## Drude plasma energy and mean nearest-neighbour distance for a set of crystals that contain tungsten: calculated values

The following table contains 10 crystals that contain tungsten. For each, the Drude plasma energy and mean nearest-neighbour distance were computed with PBEsol in VASP 6.6.1.

<table>
<tr><th>crystal</th><th>Drude plasma energy (eV)</th><th>mean nearest-neighbour distance (Å)</th></tr>
<tr><td>TiWN (I4_1md)</td><td>3.58</td><td>2.07</td></tr>
<tr><td>AlWAsC (P3m1)</td><td>6.61</td><td>2.13</td></tr>
<tr><td>AlCuW (Imma)</td><td>3.24</td><td>2.53</td></tr>
<tr><td>W2Si3Ge (P4mm)</td><td>2.77</td><td>2.60</td></tr>
<tr><td>TaWSi4 (Cmmm)</td><td>4.32</td><td>2.64</td></tr>
<tr><td>TaW2Mo (Cmm2)</td><td>6.91</td><td>2.72</td></tr>
<tr><td>Ti3W (P4/mmm)</td><td>5.82</td><td>2.72</td></tr>
<tr><td>NbW4 (R-3m)</td><td>7.22</td><td>2.73</td></tr>
<tr><td>TiTaW2 (P4mm)</td><td>6.75</td><td>2.73</td></tr>
<tr><td>Ta5W (Cmmm)</td><td>7.46</td><td>2.80</td></tr>
</table>

Crystals with a higher Drude plasma energy tend to have a larger mean nearest-neighbour distance as well, although the relation is not strict. Not every pair follows the trend, however. TiWN has a higher Drude plasma energy than W2Si3Ge, with 3.58 eV compared with 2.77 eV, but its mean nearest-neighbour distance of 2.07 Å is smaller than the 2.60 Å of W2Si3Ge. The comparison of AlWAsC with TaWSi4 gives a further counterexample. Here AlWAsC has the higher Drude plasma energy (6.61 eV versus 4.32 eV), and its mean nearest-neighbour distance, at 2.13 Å, is nevertheless smaller than the value of 2.64 Å for TaWSi4. Of the crystals in the table, Ta5W has the highest Drude plasma energy at 7.46 eV, and W2Si3Ge the lowest at 2.77 eV.